**Table of mean nearest-neighbour distance and surface energy for films that contain silver**

The table lists the mean nearest-neighbour distance and surface energy of 7 films that contain silver. All values were calculated with PET-MAD-S 1.6 in UPET.

| crystal | crystal structure | film | mean nearest-neighbour distance (Å) | surface energy (J/m²) |
|---|---|---|---|---|
| AgAu(11-20) | R-3m | 5.7 Å | 2.7777 | 1.06 |
| CuAg2Sn(100) | Pmn2_1 | 4.6 Å | 2.7232 | 0.76 |
| LiAg(110) | CsCl type | 6.7 Å | 2.6620 | 0.66 |
| Cs2InAgF6(110) | Fm-3m | 9.6 Å | 2.2986 | 0.40 |
| CuAgCl2(11-20) | P3m1 | 3.9 Å | 2.2714 | 0.12 |
| GaAg2BS4(100) | I-4 | 8.2 Å | 2.0978 | 0.63 |
| LiAgF2(100) | Pmn2_1 | 7.8 Å | 1.9387 | 0.44 |

The surface energy ranges from 0.12 J/m² for CuAgCl2(11-20) to 1.06 J/m² for AgAu(11-20). Where the mean nearest-neighbour distance is larger, the surface energy is mostly higher too. Cs2InAgF6(110) and GaAg2BS4(100) break the tendency. With 2.2986 Å, the mean nearest-neighbour distance of Cs2InAgF6(110) is larger than the 2.0978 Å of GaAg2BS4(100). Its surface energy, 0.40 J/m², is lower than the 0.63 J/m² of GaAg2BS4(100).